### Point defects in crystals that contain nitrogen: outward shift of the neighbours and maximum atomic spin moment

We consider 7 point defects in crystals that contain nitrogen. Their outward shift of the neighbours and maximum atomic spin moment were calculated with VASP at the PBE+D3(BJ) level and are listed below.

\begin{tabular}{lrrrr}
\hline
crystal & crystal structure & defect & mean outward shift of neighbours (Å) & max. spin moment of an atom (μB) \\
\hline
GaBPN & P-6m2 & P vacancy, cell of 35 atoms & -0.04 & 0.1 \\
Al2GaB3P3N3 & P-62m & P vacancy, cell of 35 atoms & -0.11 & 0.1 \\
AlBPN & R3m & N vacancy, cell of 27 atoms & 0.07 & 0.2 \\
Zn2NCl & P3m1 & Zn vacancy (3-fold site), +2\% biaxial strain in the (0001) plane, cell of 35 atoms & 0.33 & 0.3 \\
Hf2BrN2Cl & R3m & Hf vacancy (site 2 of 2), cell of 23 atoms & 0.14 & 0.3 \\
ZrHfN2Cl2 & R3m & Zr vacancy, cell of 23 atoms & 0.12 & 0.3 \\
AlBN2 & Cm & B vacancy (site 1 of 3), cell of 35 atoms & 0.29 & 0.5 \\
\hline
\end{tabular}

The outward shift of the neighbours is largest for the Zn vacancy in Zn2NCl, at 0.33 Å, and smallest for the P vacancy in Al2GaB3P3N3, at -0.11 Å. As the outward shift of the neighbours increases, the maximum atomic spin moment mostly increases too. Compare the Zn vacancy in Zn2NCl with the B vacancy in AlBN2. The outward shift of the neighbours is larger for the Zn vacancy in Zn2NCl (0.33 Å, against 0.29 Å), while the maximum atomic spin moment of the Zn vacancy in Zn2NCl is smaller (0.3 μB, against 0.5 μB). Of the crystals in the table, 3 contain phosphorus. Their mean outward shift of the neighbours is -0.03 Å, and that of the others 0.22 Å.